# Table of volumes per atom for crystals of space group C2/m

PBE calculations in CP2K supplied the volumes per atom of the 13 crystals of space group C2/m in the following table. Mean atomic masses were obtained from the formulae rather than computed.

| crystal | mean atomic mass (u) | volume per atom (Å³) |
|---|---|---|
| NaSn2As2 | 82.1 | 27.37 |
| Cd4SeS3 | 78.1 | 21.89 |
| CuInS2 | 60.6 | 18.38 |
| W3MoSi8 | 72.7 | 13.64 |
| W3Mo2Si10 | 68.3 | 13.61 |
| Sr2NbRuO6 | 46.5 | 12.98 |
| WCS | 76.0 | 11.91 |
| ZrHf2MoC4 | 74.0 | 11.89 |
| Nb3WO8 | 49.2 | 11.79 |
| TaNb4N5 | 62.3 | 10.84 |
| Hf2V2CN3 | 64.1 | 10.43 |
| WSi2GeO8 | 36.7 | 9.65 |
| Li2CO3 | 12.3 | 9.46 |

The mean atomic mass and the volume per atom broadly go together: crystals whose mean atomic mass is higher mostly have a larger volume per atom. An exception is ZrHf2MoC4: its mean atomic mass is higher than that of CuInS2 (74.0 u against 60.6 u), yet its volume per atom is smaller (11.89 Å³ against 18.38 Å³). Dividing the table by whether the crystals contain carbon gives a mean volume per atom of 10.92 Å³ for the 4 that do and 15.57 Å³ for those that do not.

Volumes calculated with PBE tend to be a little larger than measured ones, so the densities come out slightly low.